**Table of lattice parameter a, lattice parameter b, formation energy and density, crystals of space group Imma**

For 10 crystals of space group Imma, lattice parameter a, lattice parameter b, formation energy and density were computed. The method was vdW-DF-cx, and the program was SIESTA. The table shows the results.

```
crystal,a (Å),b (Å),formation energy (eV/atom),density (g/cm³)
WMoO6,7.5222,7.52,-2.1493,5.5
CrWO6,7.1623,7.18,-1.8950,4.8
K2Li2SeS,6.2327,6.25,-1.4160,2.4
BaZrO3,5.9406,8.40,-3.6081,6.2
MgAlGaO4,5.8316,5.91,-2.7001,4.3
SrZrO3,5.8175,8.18,-3.5889,5.4
ZnAlGaO4,5.8134,5.89,-2.3521,5.3
CrFe2O4,5.7289,5.94,-1.6423,5.3
LaYI2O2,5.6996,5.71,-3.0955,5.8
LaGaO3,5.4968,7.78,-2.9307,7.2
```

A higher formation energy mostly goes with a lower density. Compare CrFe2O4 and MgAlGaO4. For CrFe2O4, the formation energy is -1.6423 eV/atom, for MgAlGaO4 it is -2.7001 eV/atom. So the formation energy of CrFe2O4 is higher. But the density of CrFe2O4, 5.3 g/cm³, is higher than that of MgAlGaO4, 4.3 g/cm³. The density is highest for LaGaO3 (7.2 g/cm³) and lowest for K2Li2SeS (2.4 g/cm³).